Crystals that contain magnesium compared by Debye temperature, maximum zone-centre phonon frequency without LO shift, longitudinal speed of sound and bulk modulus

The following table brings together 13 crystals that contain magnesium, with Debye temperature, maximum zone-centre phonon frequency without LO shift, longitudinal speed of sound and bulk modulus for each, as calculated with MACE-MPA-0+D3(BJ) in the program MACE 0.3.16.

| crystal | structure | elastic Debye temperature (K) | max. phonon at Γ, no LO shift (cm⁻¹) | longitudinal speed of sound (km/s) | bulk modulus (GPa) |
|---|---|---|---|---|---|
| MgZnCd2Te4 | Cm | 162.2 | 248.91 | 3.366 | 41.5 |
| MgZnHgTe3 | Cm | 167.8 | 250.46 | 3.324 | 44.2 |
| CaMg2ZnCd2Se6 | Cm | 177.2 | 292.29 | 3.756 | 45.5 |
| MgCd3Se2S2 | Cmm2 | 187.0 | 317.75 | 3.820 | 50.4 |
| Mg4HfTiS8 | P222_1 | 275.3 | 391.45 | 5.229 | 70.1 |
| MgSiP2O8 | Amm2 | 711.5 | 1229.07 | 7.532 | 89.1 |
| MgGeO3 | R-3c | 564.4 | 747.48 | 6.737 | 114.5 |
| Mg4TiSnO8 | P2/m | 684.6 | 700.98 | 7.920 | 149.4 |
| Mg2ZnCdO4 | R3m | 555.3 | 558.81 | 6.756 | 160.7 |
| Mg4SiGeO8 | F-43m | 799.5 | 763.77 | 8.845 | 164.3 |
| Mg4SiSnO8 | F-43m | 681.4 | 774.83 | 8.176 | 165.9 |
| MgZn4O5 | C2/m | 551.6 | 510.38 | 6.833 | 184.7 |
| MgGeN2 | R-3m | 757.9 | 641.82 | 8.243 | 195.0 |

At one end of the range stands MgSiP2O8, whose maximum zone-centre phonon frequency without LO shift of 1229.07 cm⁻¹ is the highest here. At the other end is MgZnCd2Te4, with 248.91 cm⁻¹. Broadly speaking, a higher maximum zone-centre phonon frequency without LO shift goes hand in hand with a higher Debye temperature in this table. Not every crystal follows suit. Although Mg4SiSnO8 exceeds MgGeN2 in maximum zone-centre phonon frequency without LO shift, with 774.83 cm⁻¹ against 641.82 cm⁻¹, its Debye temperature of 681.4 K is lower than that of MgGeN2, which is 757.9 K. Likewise, the maximum zone-centre phonon frequency without LO shift of MgSiP2O8 is higher than that of Mg4SiGeO8, 1229.07 cm⁻¹ against 763.77 cm⁻¹, and still its Debye temperature is lower, with 711.5 K for MgSiP2O8 compared with 799.5 K for Mg4SiGeO8. Among the 3 entries that contain silicon, the mean maximum zone-centre phonon frequency without LO shift is 922.56 cm⁻¹, while for the others it is 466.03 cm⁻¹. Whether all of these crystals can be produced is a question such calculations leave open. Some of them are, for now, purely hypothetical.